For 8 films with (010) faces, we calculated the ionisation energy, minimum direct gap and electron affinity with optB88-vdW, using VASP, and gathered the results in the table. The atomic positions and cell shapes come from an earlier relaxation with PBEsol.

\begin{tabular}{lrrrrr}
\hline
crystal & crystal structure & film & ionisation energy (eV) & minimum direct gap (eV) & electron affinity (eV) \\
\hline
AlGa2As3(010) & Imm2 & 6.0 Å & 5.405 & 0.8 & 5.1 \\
In3As2P(010) & Imm2 & 12.8 Å & 5.112 & 0.7 & 4.4 \\
GeSnTeSe(010) & R3m & 6.3 Å & 4.727 & 0.6 & 4.4 \\
Al2In3SbAs4(010) & Cm & 8.5 Å & 5.220 & 1.1 & 4.2 \\
Sn2TeS(010) & Cm & 8.5 Å & 4.750 & 0.8 & 4.0 \\
Ge5Te2Se2S(010) & Cm & 4.0 Å & 5.221 & 1.4 & 3.8 \\
Sc2InN3(010) & Immm & 9.1 Å & 4.345 & 1.4 & 3.1 \\
AlBN2(010) & Cm & 8.2 Å & 5.042 & 2.0 & 3.1 \\
\hline
\end{tabular}

Of all the crystals here, AlBN2(010) has the largest minimum direct gap (2.0 eV) and GeSnTeSe(010) the smallest (0.6 eV). A larger minimum direct gap mostly comes with a smaller electron affinity. Not every crystal fits. AlGa2As3(010) has a minimum direct gap of 0.8 eV and In3As2P(010) one of 0.7 eV, so the minimum direct gap of AlGa2As3(010) is larger. Yet the electron affinity of AlGa2As3(010) is larger: 5.1 eV against 4.4 eV.